Data set: Debye temperature and Young's modulus of crystals that contain cobalt

Each row holds one of 15 crystals that contain cobalt, with its Debye temperature and Young's modulus as calculated by PET-OMat-S in UPET 0.3.1.

| crystal | structure | elastic Debye temperature (K) | Young's modulus (GPa) |
|---|---|---|---|
| Fe6CoNi2Pd2Pt | Cm | 384.3 | 189.43 |
| TiVCo4Sn2 | P4/mmm | 442.3 | 224.40 |
| TiCoAs | half-Heusler | 465.6 | 206.07 |
| CoRu3Si8 | R-3m | 357.0 | 104.06 |
| TaCoSi2 | Pmmm | 299.8 | 114.34 |
| Co3AuSn4 | C2/m | 246.2 | 97.14 |
| FeCo3Ni | R3m | 442.0 | 200.36 |
| Co2WMo | Cmmm | 419.5 | 291.54 |
| CoNiPdPt | Pmmm | 358.7 | 220.99 |
| Co2Pd5Pt | P4/mmm | 320.4 | 175.16 |
| ZrCo6Si6 | P6/mmm | 629.9 | 309.41 |
| FeCoB2 | Amm2 | 745.7 | 370.30 |
| CoAuSn2 | P3m1 | 216.5 | 84.81 |
| CoNiB | Aem2 | 584.4 | 280.55 |
| V6CoRh | Pm-3 | 502.5 | 244.11 |

The Young's modulus ranges from 84.81 GPa for CoAuSn2 to 370.30 GPa for FeCoB2. A higher Debye temperature generally goes with a higher Young's modulus in this table. TiCoAs breaks the pattern relative to Co2WMo. Its Debye temperature is higher (465.6 K against 419.5 K), while its Young's modulus is lower (206.07 GPa against 291.54 GPa). One more exception comes from FeCo3Ni and CoNiPdPt. Although FeCo3Ni has the higher Debye temperature, 442.0 K compared with 358.7 K, its Young's modulus of 200.36 GPa is lower than the 220.99 GPa of CoNiPdPt. Averaged over the 3 crystals that contain tin, the Young's modulus comes to 135.45 GPa. The other crystals give a mean of 225.53 GPa.